### Results for films that contain aluminium: ionisation energy and minimum direct gap

The values below were calculated, not measured. They cover ionisation energy and minimum direct gap for 10 films that contain aluminium and were obtained with PBEsol in VASP 6.6.1.

| crystal | crystal structure | film | ionisation energy (eV) | minimum direct gap (eV) |
|---|---|---|---|---|
| LiAlH4(110) | P-43m | 5.7 Å | 6.987 | 4.67 |
| Al2GaP3(11-20) | P3m1 | 3.9 Å | 5.885 | 2.16 |
| GaAlP2(110) | I-42d | 9.6 Å | 5.527 | 1.42 |
| AlGaAsP(11-20) | – | 8 Å, P at the surface | 5.401 | 1.39 |
| Al2GaIn2As5(11-20) | R3m | 4.1 Å | 5.367 | 1.79 |
| InAlN2(010) | Pmc2_1 | 5.8 Å | 5.274 | 1.46 |
| AlAuTe2(11-20) | P3m1 | 8.8 Å | 5.239 | 1.14 |
| AlGa3As3P(11-20) | R3m | 9.9 Å | 5.120 | 1.11 |
| Al4Sb3As(010) | Cm | 10.7 Å | 4.956 | 0.83 |
| ScAlInN3(010) | Imm2 | 4.5 Å | 4.370 | 1.34 |

- The ionisation energy ranged from 4.370 eV for ScAlInN3(010) to 6.987 eV for LiAlH4(110).
- In most pairs of crystals, the one with the higher ionisation energy also had the larger minimum direct gap.
- The comparison of GaAlP2(110) with Al2GaIn2As5(11-20) ran the other way. With 5.527 eV against 5.367 eV, GaAlP2(110) had the higher ionisation energy, yet its minimum direct gap of 1.42 eV was smaller than the 1.79 eV of Al2GaIn2As5(11-20).
- The 3 crystals that contain indium had a mean ionisation energy of 5.004 eV, the others one of 5.588 eV.